# A comparison of electron affinity, mean nearest-neighbour distance and ionisation energy across films that contain silicon

For 17 films that contain silicon, we collect here the electron affinity, mean nearest-neighbour distance and ionisation energy as obtained from r2SCAN calculations carried out in the unnamed plane-wave code.

```
crystal            crystal structure                    film  electron affinity (eV)  mean nearest-neighbour distance (Å)  ionisation energy (eV)
SiGeO4(110)                   C222_1                  10.0 Å                     3.9                               1.6495                    8.42
Li2SiO3(110)                  Cmc2_1                   4.6 Å                     2.1                               1.6673                    6.79
Si3N4(0001)                   P6_3/m                   7.3 Å                     3.5                               1.6722                    5.94
SnSiO4(100)                      I-4                  10.5 Å                     5.0                               1.6828                    8.05
SiO2(001)                     rutile                   8.0 Å                     3.7                               1.6870                    7.08
CaLi2SiO4(100)                 I-42m                  10.0 Å                     2.7                               1.7876                    7.10
MgSiO3(110)                     Cmcm                  10.3 Å                     2.2                               1.7995                    6.28
Si3Ge2SnC2(11-20)               P3m1                   9.1 Å                     4.5                               2.0186                    4.60
Al8SiGeC4(11-20)                   –  7 Å, Ge at the surface                     3.8                               2.0307                    4.26
Si3As3N(0001)                 P6_3/m                   3.8 Å                     3.6                               2.0569                    6.02
CuSiAsS(11-20)                   R3m                   3.8 Å                     4.0                               2.1708                    5.50
MgSiP2(110)                    I-42d                   8.1 Å                     4.2                               2.2784                    5.54
CdSiP2(110)                    I-42d                  10.0 Å                     4.4                               2.2996                    5.64
Sr3SiO(001)                     Pnma                   3.5 Å                     2.2                               2.5756                    2.52
Ag2HgSiTe4(100)                I-42m                   9.4 Å                     4.9                               2.6055                    5.40
BaSrSi4(110)                  C222_1                  13.3 Å                     3.3                               2.6459                    3.39
Mg4SiGe(101)                  P4/mmm                  14.5 Å                     2.7                               2.7214                    3.33
```

At one end of the range stands Mg4SiGe(101), with a mean nearest-neighbour distance of 2.7214 Å, and at the other SiGeO4(110), with 1.6495 Å. In most cases, a crystal with a larger mean nearest-neighbour distance than another has a lower ionisation energy.

Among the departures from this tendency is CdSiP2(110). Its mean nearest-neighbour distance of 2.2996 Å exceeds the 2.0186 Å of Si3Ge2SnC2(11-20), whereas its ionisation energy (5.64 eV) is higher than the 4.60 eV found for Si3Ge2SnC2(11-20). A similar mean nearest-neighbour distance does not guarantee a similar ionisation energy. For SiGeO4(110) and Si3N4(0001), the mean nearest-neighbour distances are 1.6495 Å and 1.6722 Å, while the ionisation energies are 8.42 eV and 5.94 eV.